## Density of states near the Fermi level, defect formation energy and maximum shift of a host atom of point defects in crystals that contain nitrogen

We calculated the density of states near the Fermi level, defect formation energy and maximum shift of a host atom of 8 point defects in crystals that contain nitrogen. The method was PBEsol. The calculations ran in VASP.

```
crystal,crystal structure,defect,DOS within 0.4 eV of the Fermi level (states/eV per atom),defect formation energy (eV),max. shift of a host atom (Å)
TiN,rock salt,"O interstitial, cell of 33 atoms",0.412,2.4,0.3
HfTi2N3,I4/mmm,"Ti vacancy, cell of 29 atoms",0.287,3.0,0.1
HfTiN,Cmmm,"Ti vacancy, cell of 23 atoms",0.562,3.7,0.1
Ga6PN5,P3m1,"Li interstitial, cell of 37 atoms",0.106,1.2,0.1
ZrHf5N6,P2/m,"Hf vacancy (site 1 of 3), cell of 23 atoms",0.249,2.9,0.1
Ti2CN,R-3m,"Ti vacancy, cell of 27 atoms",0.217,6.1,0.1
ZrHfN2,P4/nmm,"Hf vacancy, cell of 31 atoms",0.269,3.0,0.1
ZrMoN2,P-6m2,"Zr vacancy, cell of 35 atoms",0.292,1.6,0.1
```

The Ti vacancy in Ti2CN has the highest defect formation energy, with 6.1 eV. The Li interstitial in Ga6PN5 has the lowest, with 1.2 eV. Sort the crystals by defect formation energy. The maximum shift of a host atom then follows no clear trend. Take the 4 crystals that contain titanium. Their defect formation energies average 3.8 eV. The remaining crystals average 2.2 eV.

Defects are treated as neutral. The reference for exchanged atoms is the pure elements.